Below are 13 sheets that contain sulfur. For each one, SIESTA calculations at the LDA level give the minimum direct gap and electron affinity shown.

| crystal | form | minimum direct gap (eV) | electron affinity (eV) |
|---|---|---|---|
| WS2 | 4 layers | 1.94 | 4.40 |
| Cu2WS4 | 3 layers | 1.91 | 4.35 |
| MoS2 | parallel, S over S | 1.84 | 4.39 |
| Al4Te2SeS | single layer | 1.66 | 4.06 |
| WMoS4 | 3 layers | 1.58 | 4.51 |
| InS | 2 layers | 1.47 | 4.66 |
| Bi2S3 | single layer | 1.42 | 5.49 |
| ScGaS3 | single layer | 1.23 | 5.85 |
| In2S3 | single layer | 1.11 | 6.00 |
| As2S3 | single layer | 1.08 | 4.53 |
| Sc2Ge2S5 | single layer | 0.90 | 5.14 |
| ZrHfS4 | 2 layers | 0.82 | 5.59 |
| Ga2S3 | single layer | 0.73 | 6.15 |

- The electron affinity is largest for Ga2S3, at 6.15 eV, and smallest for Al4Te2SeS, at 4.06 eV.
- As the minimum direct gap rises, the electron affinity tends to fall.
- Compare WS2 and Al4Te2SeS: the minimum direct gap is 1.94 eV for WS2 and 1.66 eV for Al4Te2SeS, while the electron affinity is 4.40 eV and 4.06 eV. So WS2 has the larger minimum direct gap but a larger electron affinity.
- The mean electron affinity is 4.42 eV for the 3 crystals that contain tungsten and 5.19 eV for the rest.